The table below lists the lattice parameter a, lattice parameter b and density I have calculated so far for 6 crystals of space group P2/m that contain tin, using GFN1-xTB in tblite. The mean atomic mass in the table is not a calculated result. It follows directly from the formula of each crystal.

| crystal | a (Å) | b (Å) | mean atomic mass (u) | density (g/cm³) |
|---|---|---|---|---|
| Si5Sn | 5.72 | 4.0388 | 43.19 | 3.072 |
| Si3Sn | 5.81 | 4.0786 | 50.74 | 3.510 |
| SiGeSn2 | 7.41 | 4.2389 | 84.53 | 5.076 |
| Ge5Sn | 7.20 | 4.1718 | 80.31 | 5.234 |
| Ge3Sn | 6.88 | 4.1971 | 84.15 | 5.353 |
| GeSn3 | 7.67 | 4.4756 | 107.19 | 5.720 |

Broadly, a crystal with a higher mean atomic mass also has a higher density in these results. The trend fails for SiGeSn2 and Ge5Sn. SiGeSn2 leads in mean atomic mass, 84.53 u to 80.31 u, and yet its density of 5.076 g/cm³ is lower than the 5.234 g/cm³ of Ge5Sn.

The volume per atom explains why SiGeSn2 is less dense than Ge5Sn even with heavier atoms. For SiGeSn2 it is 27.7 Å³, for Ge5Sn only 25.5 Å³. Density is the mean atomic mass divided by this volume, so the larger volume of SiGeSn2 decides the comparison. I split the table: the mean density is 3.886 g/cm³ for the 3 crystals that contain silicon and 5.436 g/cm³ for the remaining ones.